**Exercise: comparing Fermi velocity, mean nearest-neighbour distance and density of states near the Fermi level across crystals of space group P4/mmm**

The table below lists the Fermi velocity, mean nearest-neighbour distance and density of states near the Fermi level of 10 crystals of space group P4/mmm, all calculated with PW91 in VASP 6.6.1.

```
crystal  mean Fermi velocity (×10⁵ m/s)  mean nearest-neighbour distance (Å)  DOS within 0.2 eV of the Fermi level (states/eV per atom)
CdPbSe2                             5.9                                 2.99                                                       0.17
Al2CuRu                             6.5                                 2.59                                                       0.31
GaInAs2                             8.5                                 2.82                                                       0.40
GaInSb2                             9.2                                 3.15                                                       0.51
NiCuHg2                             6.5                                 2.76                                                       0.51
TaAl2Rh                             4.9                                 2.78                                                       0.54
GaInBi2                             9.6                                 3.29                                                       0.54
Be2PtRu                             4.8                                 2.42                                                       0.62
TiAlCo2                             2.7                                 2.52                                                       0.66
RuMo                                5.9                                 2.75                                                       1.09
```

In this set, no crystal has a Fermi velocity above that of GaInBi2 (9.6 ×10⁵ m/s), and none has one below that of TiAlCo2 (2.7 ×10⁵ m/s). On the whole, a higher Fermi velocity goes with a larger mean nearest-neighbour distance in this table. Check Al2CuRu and TaAl2Rh for yourself. Al2CuRu has the higher Fermi velocity (6.5 ×10⁵ m/s, against 4.9 ×10⁵ m/s for TaAl2Rh), yet its mean nearest-neighbour distance (2.59 Å) is smaller than that of TaAl2Rh (2.78 Å). A mean Fermi velocity of 9.1 ×10⁵ m/s is found for the 3 crystals that contain indium, and one of 5.3 ×10⁵ m/s for the rest. In the series GaInAs2 8.5 ×10⁵ m/s, GaInSb2 9.2 ×10⁵ m/s, GaInBi2 9.6 ×10⁵ m/s, only one element changes, and the Fermi velocity increases every time it is replaced by the next heavier one.